The following table collects minimum direct gap, energy above the bulk, ionisation energy and electron affinity for 11 sheets that contain sulfur. These are calculated values, obtained with rVV10 using VASP.

| crystal | form | minimum direct gap (eV) | energy above the bulk (J/m²) | ionisation energy (eV) | electron affinity (eV) |
|---|---|---|---|---|---|
| TiS3 | 3 layers | 0.3 | 0.4 | 5.5 | 5.22 |
| SiS | single layer | 0.4 | 0.3 | 5.1 | 4.71 |
| ZrSeS | single layer | 0.8 | 0.4 | 6.1 | 5.28 |
| Hf2SeS3 | 2 layers | 1.0 | 0.4 | 6.1 | 5.23 |
| SbS2 | 4 layers | 1.0 | 0.6 | 4.9 | 3.97 |
| V2Pd3S8 | 3 layers | 1.1 | 0.5 | 6.6 | 5.53 |
| AgBP2S6 | single layer | 1.3 | 0.3 | 5.8 | 4.57 |
| SnS2 | 4 layers | 1.5 | 0.4 | 6.7 | 5.53 |
| SnS | single layer | 1.6 | 0.6 | 4.8 | 3.24 |
| W2MoS6 | single layer | 1.7 | 0.5 | 5.9 | 4.21 |
| In2SiS3 | single layer | 2.3 | 0.4 | 5.2 | 2.98 |

There is a tendency in the table for the electron affinity to be larger where the ionisation energy is higher. W2MoS6 and TiS3 are one example that goes against this tendency. W2MoS6 has the higher ionisation energy (5.9 eV against 5.5 eV), but its electron affinity is smaller: 4.21 eV against 5.22 eV.